**Computed lattice parameter c and mean nearest-neighbour distance for a set of crystals of the NiAs type**

The following values of lattice parameter c and mean nearest-neighbour distance for 6 crystals of the NiAs type are calculated, not measured. The calculations used PBE+D3 as implemented in GPAW.

```
crystal  c (Å)  mean nearest-neighbour distance (Å)
BaS       7.78                                3.209
CdSe      6.66                                2.848
CdS       6.42                                2.734
GaAs      6.37                                2.686
SnC       5.81                                2.415
AuSn      5.63                                2.842
```

The mean nearest-neighbour distance is largest for BaS, at 3.209 Å, and smallest for SnC, at 2.415 Å. As a rule, though not always, a larger mean nearest-neighbour distance comes with a larger lattice parameter c. AuSn and GaAs run against this trend. The mean nearest-neighbour distance of AuSn is larger (2.842 Å versus 2.686 Å), while its lattice parameter c is smaller (5.63 Å versus 6.37 Å).